### Table of maximum zone-centre phonon frequency without LO shift and mean nearest-neighbour distance for crystals that contain antimony

VASP calculations at the r2SCAN level provide the maximum zone-centre phonon frequency without LO shift and mean nearest-neighbour distance listed here for 12 crystals that contain antimony.

| crystal | max. phonon at Γ, no LO shift (cm⁻¹) | mean nearest-neighbour distance (Å) |
|---|---|---|
| AlInSbN (P-4m2) | 568.76 | 2.2404 |
| Ga4Sb3N (P-43m) | 411.89 | 2.2928 |
| AlSbAs2 (P-4m2) | 317.07 | 2.5509 |
| Zr3Ni3Sb4 (I-43d) | 272.31 | 2.6086 |
| AlInSbAs (P-4m2) | 340.44 | 2.6089 |
| Al5GaSb6 (P-4m2) | 342.71 | 2.6733 |
| Li2CuSb (F-43m) | 360.09 | 2.7304 |
| Cu2AgSb (F-43m) | 119.35 | 2.7835 |
| CdSb2 (Pna2_1) | 182.52 | 2.8104 |
| ScSb (rock salt) | 211.64 | 2.9450 |
| Ba3SbN (Pm-3m) | 110.38 | 2.9837 |
| Mg2AgSb (Heusler) | 188.73 | 3.0219 |

Mean nearest-neighbour distance and maximum zone-centre phonon frequency without LO shift tend to move in opposite directions here: a higher maximum zone-centre phonon frequency without LO shift mostly comes with a smaller mean nearest-neighbour distance. One exception is Li2CuSb: its maximum zone-centre phonon frequency without LO shift is higher than that of AlSbAs2 (360.09 cm⁻¹ against 317.07 cm⁻¹), yet its mean nearest-neighbour distance is larger (2.7304 Å against 2.5509 Å).